## The formation energy, maximum zone-centre phonon frequency without LO shift and mean nearest-neighbour distance of crystals that contain gallium

The table below gives the formation energy, maximum zone-centre phonon frequency without LO shift and mean nearest-neighbour distance of 10 crystals that contain gallium, calculated with PET-OMat-S in UPET 0.3.1.

| crystal | formation energy (eV/atom) | max. phonon at Γ, no LO shift (cm⁻¹) | mean nearest-neighbour distance (Å) |
|---|---|---|---|
| CrGa2B2 (Imm2) | 0.22 | 942.7 | 1.96 |
| Al2Ga3SbN6 (Cm) | -0.50 | 727.8 | 1.95 |
| Cr4GaInC2 (P-6m2) | -0.08 | 647.2 | 2.17 |
| YSc2Ga3N6 (C2) | -0.90 | 634.7 | 2.15 |
| AlGa5As2P4 (P3m1) | -0.26 | 430.3 | 2.38 |
| Al2Ga2P3Cl3 (C2) | -0.63 | 422.0 | 2.37 |
| Al3Ga3Bi2SbAs3 (Cm) | -0.17 | 300.1 | 2.56 |
| GaFe2Co (F-43m) | -0.14 | 262.9 | 2.47 |
| Ga5SbAs6 (P3m1) | -0.19 | 252.4 | 2.52 |
| TiGa2 (P6/mmm) | -0.28 | 219.6 | 2.65 |

If we sort the table by formation energy, CrGa2B2 comes out on top with 0.22 eV/atom and YSc2Ga3N6 at the bottom with -0.90 eV/atom. The maximum zone-centre phonon frequency without LO shift and the formation energy of these crystals do not follow each other in any clear way. Cr4GaInC2 and YSc2Ga3N6 have nearly the same maximum zone-centre phonon frequency without LO shift, 647.2 cm⁻¹ and 634.7 cm⁻¹, but clearly different formation energies: -0.08 eV/atom and -0.90 eV/atom. Not every crystal in this list is necessarily one that can be made. Calculations like these do not decide that, and some of the crystals exist only on paper.